**Computed minimum direct gaps for crystals of three elements**

The table collects the calculated minimum direct gaps of 11 crystals of three elements, obtained with HSE06@PBE as implemented in GPAW. Prior to these calculations, the structures were relaxed with PBE. No calculation is required for the mean atomic mass, which is determined by the formula.

```
crystal                   minimum direct gap (eV)  mean atomic mass (u)
Al3InSb4 (Amm2)                              1.35                    85
Al5GaSb6 (P3m1)                              1.15                    78
Ga3AlAs4 (P-4m2)                             1.23                    67
ZrHf3O8 (P-4m2)                              6.38                    63
YInN2 (I4_1/amd)                             2.17                    58
LuAlO3 (R-3c)                                6.86                    50
GaAlP2 (R3m)                                 2.55                    40
CaZrO3 (R-3)                                 6.81                    36
SnSiO4 (I4_1/amd)                            3.72                    35
YAlO3 (cubic perovskite)                     5.34                    33
Si2CO6 (C2)                                  8.10                    18
```

Values of the minimum direct gap range from 1.15 eV for Al5GaSb6 to 8.10 eV for Si2CO6. An inverse relation between minimum direct gap and mean atomic mass is seen: the crystals with a larger minimum direct gap mostly show a lower mean atomic mass. An exception to this tendency is provided by ZrHf3O8 and GaAlP2: ZrHf3O8 has the larger minimum direct gap of the two (6.38 eV against 2.55 eV), yet its mean atomic mass (63 u) is higher than that of GaAlP2 (40 u). For the remaining crystals the mean minimum direct gap is 1.69 eV, whereas for the 6 crystals that contain oxygen it is 6.20 eV.